**Crystals of space group Cmmm, calculated effective electron mass, volume per atom and density**

The table lists effective electron mass, volume per atom and density for 13 crystals of space group Cmmm, calculated with r2SCAN in the unnamed code.

| crystal | electron mass (mₑ) | volume per atom (Å³) | density (g/cm³) |
|---|---|---|---|
| Na6CuAuO4 | 1.4 | 17.2 | 3.72 |
| Cs2Rb3KBr6 | 0.3 | 36.5 | 3.94 |
| MoTeO6 | 0.4 | 14.6 | 4.55 |
| Mg3ZnSe4 | 0.2 | 20.1 | 4.69 |
| BaSrO4 | 0.6 | 15.4 | 5.20 |
| BaSrZr2O6 | 0.5 | 14.5 | 5.78 |
| Ba2SrZr3O9 | 0.5 | 14.7 | 5.89 |
| BaSr2Zr2SnO9 | 0.9 | 14.2 | 5.91 |
| Ba4SrZr5O15 | 0.5 | 14.7 | 6.00 |
| Ba4Zr5PbO15 | 0.6 | 14.8 | 6.53 |
| Ba2SrSn3O9 | 0.2 | 13.9 | 6.89 |
| Hf2Sn3O10 | 0.4 | 12.3 | 7.85 |
| HfGeO4 | 0.4 | 11.0 | 7.96 |

Of all entries, HfGeO4 has the highest density (7.96 g/cm³) and Na6CuAuO4 the lowest (3.72 g/cm³). By and large, the crystals with the larger volume per atom are those with the lower density. Ba4Zr5PbO15 and BaSrZr2O6 break the pattern. The volume per atom of Ba4Zr5PbO15 is larger (14.8 Å³ against 14.5 Å³), but its density is higher (6.53 g/cm³ against 5.78 g/cm³). Although Ba4Zr5PbO15 has the larger volume per atom, it is denser than BaSrZr2O6. Its atoms are heavier on average, at 58.1 u compared with 50.3 u, and since density is mean atomic mass over volume per atom, this decides it. MoTeO6 and Ba4Zr5PbO15 have nearly the same volume per atom (14.6 Å³ and 14.8 Å³) but clearly different densities (4.55 g/cm³ and 6.53 g/cm³). For the 3 crystals that contain tin, the mean density comes to 6.88 g/cm³. The remaining crystals give 5.43 g/cm³.